# Table of gap between filled and empty levels and maximum atomic spin moment for point defects in crystals that contain titanium

Each row holds one of 7 point defects in crystals that contain titanium. The columns give the gap between filled and empty levels and maximum atomic spin moment, calculated with r2SCAN+D3(BJ) in the unnamed code. These calculations start from structures relaxed with r2SCAN.

| crystal | crystal structure | defect | gap between filled and empty levels (eV) | max. spin moment of an atom (μB) |
|---|---|---|---|---|
| Hf2TiVO8 | Cm | Hf vacancy (site 1 of 2), cell of 35 atoms | 1.9 | 0.71 |
| Zr2HfTiO8 | I-42m | Nb-doped, cell of 60 atoms | 1.1 | 0.53 |
| ZrHf2TiO8 | I-4 | Nb-doped, cell of 24 atoms | 1.0 | 0.53 |
| Hf3Ti3N4O6 | Amm2 | 16.7% Cl | 0.9 | 0.62 |
| ThTi2O6 | C2/c | H interstitial, cell of 37 atoms | 0.5 | 0.29 |
| TiSiC2 | Cm | As-doped, cell of 40 atoms | 0.3 | 0.11 |
| SrTiO3 | I4/mcm | As-doped, cell of 40 atoms | 0.0 | 0.39 |

The gap between filled and empty levels ranges from 0.0 eV for As-doped SrTiO3 to 1.9 eV for the Hf vacancy in Hf2TiVO8. Crystals with a larger gap between filled and empty levels mostly have a larger maximum atomic spin moment as well. This is a tendency, and exceptions occur. Against the trend, the maximum atomic spin moment of Nb-doped Zr2HfTiO8 is smaller than that of Hf3Ti3N4O6 with 16.7% Cl, at 0.53 μB against 0.62 μB. This holds although the gap between filled and empty levels of Nb-doped Zr2HfTiO8 is larger, at 1.1 eV against 0.9 eV. The 4 crystals that contain hafnium have a mean gap between filled and empty levels of 1.2 eV. The other crystals have a mean of 0.3 eV.